r2SCAN+D4 calculations in the unnamed plane-wave code supplied the elastic constant C33, density, bulk modulus and mean nearest-neighbour distance of the 6 crystals that contain magnesium in the following table.

```json
[
  {"crystal": "MgHg3S4", "structure": "P3m1", "C33 (GPa)": 94, "density (g/cm³)": 6.3, "bulk modulus (GPa)": 60, "mean nearest-neighbour distance (Å)": 2.52},
  {"crystal": "CaMg2Bi2", "structure": "P-3m1", "C33 (GPa)": 70, "density (g/cm³)": 5.7, "bulk modulus (GPa)": 40, "mean nearest-neighbour distance (Å)": 2.99},
  {"crystal": "Mg3Zn2CdSe6", "structure": "P31m", "C33 (GPa)": 93, "density (g/cm³)": 4.3, "bulk modulus (GPa)": 56, "mean nearest-neighbour distance (Å)": 2.50},
  {"crystal": "CaMg2Sb2", "structure": "P-3m1", "C33 (GPa)": 77, "density (g/cm³)": 3.9, "bulk modulus (GPa)": 45, "mean nearest-neighbour distance (Å)": 2.92},
  {"crystal": "CaMg2As2", "structure": "P-3m1", "C33 (GPa)": 98, "density (g/cm³)": 3.4, "bulk modulus (GPa)": 56, "mean nearest-neighbour distance (Å)": 2.72},
  {"crystal": "CaMg2N2", "structure": "P-3m1", "C33 (GPa)": 190, "density (g/cm³)": 3.0, "bulk modulus (GPa)": 112, "mean nearest-neighbour distance (Å)": 2.21}
]
```

- No crystal in the table exceeds CaMg2N2 in elastic constant C33 (190 GPa), and none falls below CaMg2Bi2 (70 GPa).
- The bulk modulus and the elastic constant C33 broadly go together: crystals whose bulk modulus is higher mostly have a higher elastic constant C33.
- MgHg3S4 and CaMg2As2 do not fit the pattern. With 60 GPa, MgHg3S4 has a higher bulk modulus than CaMg2As2 with 56 GPa, yet the elastic constant C33 of MgHg3S4 (94 GPa) is lower than that of CaMg2As2 (98 GPa).
- Down the group the elastic constant C33 falls at each step: CaMg2As2 98 GPa, CaMg2Sb2 77 GPa, CaMg2Bi2 70 GPa.